Crystals with the cubic perovskite structure that contain oxygen: band gaps

For 8 crystals with the cubic perovskite structure that contain oxygen, the table gives the band gaps calculated with HSE06@PBE in GPAW 26.7.0. Before these calculations, all structures were relaxed with r2SCAN. Mean atomic masses in the table follow from the formulas and are not results of the calculations.

```
crystal,band gap (eV),mean atomic mass (u)
BaSnO3,2.50,60.8
KNbO3,3.40,36.0
BaZrO3,5.02,55.3
SrHfO3,5.55,62.8
HfPbO3,3.52,86.7
PbZrO3,3.50,69.3
KTaO3,3.90,53.6
CaHfO3,5.52,53.3
```

- Band gap ranges from 2.50 eV for BaSnO3 to 5.55 eV for SrHfO3.
- No clear relation between band gap and mean atomic mass can be seen in this table.
- A mean band gap of 4.86 eV is found for the 3 crystals that contain hafnium, against 3.66 eV for the others.